**Calculated maximum atomic spin moment and gap between filled and empty levels for point defects in crystals that contain silicon**

Calculated maximum atomic spin moment and gap between filled and empty levels for 10 point defects in crystals that contain silicon (HSE06, VASP 6.6.1). These calculations use geometries relaxed earlier with r2SCAN.

| crystal | crystal structure | defect | max. spin moment of an atom (μB) | gap between filled and empty levels (eV) |
|---|---|---|---|---|
| Ni2SiO4 | spinel | N-doped, cell of 28 atoms | 1.71 | 1.149 |
| Zr3SiO8 | Cmmm | Nb-doped, cell of 24 atoms | 0.75 | 2.051 |
| Al2SiO5 | P-1 | Si vacancy (site 1 of 2), cell of 31 atoms | 0.75 | 2.736 |
| SiGe2SnO8 | P2 | Ge vacancy (site 2 of 2), cell of 23 atoms | 0.73 | 1.149 |
| ZnSiN2 | I-42d | Cu-doped, cell of 40 atoms | 0.65 | 2.450 |
| SiGe5N8 | I-4 | In-doped, cell of 28 atoms | 0.49 | 1.134 |
| Si3N4 | P31c | Au-doped, cell of 28 atoms | 0.42 | 0.000 |
| MgSiO3 | R-3 | Sb-doped, cell of 40 atoms | 0.37 | 1.559 |
| SiO2 | P4_12_12 | 25% Au | 0.22 | 0.000 |
| RuSi | P2_13 | 12.5% Ir | 0.18 | 0.000 |

N-doped Ni2SiO4 has the largest maximum atomic spin moment, at 1.71 μB. RuSi with 12.5% Ir has the smallest, at 0.18 μB. There is a general tendency here for a larger gap between filled and empty levels to go with a larger maximum atomic spin moment. Cu-doped ZnSiN2 goes against this: its gap between filled and empty levels is larger than that of N-doped Ni2SiO4 (2.450 eV against 1.149 eV), yet its maximum atomic spin moment of 0.65 μB is smaller than the 1.71 μB of N-doped Ni2SiO4. N-doped Ni2SiO4 and In-doped SiGe5N8 have nearly the same gap between filled and empty levels (1.149 eV and 1.134 eV) but clearly different maximum atomic spin moments (1.71 μB and 0.49 μB).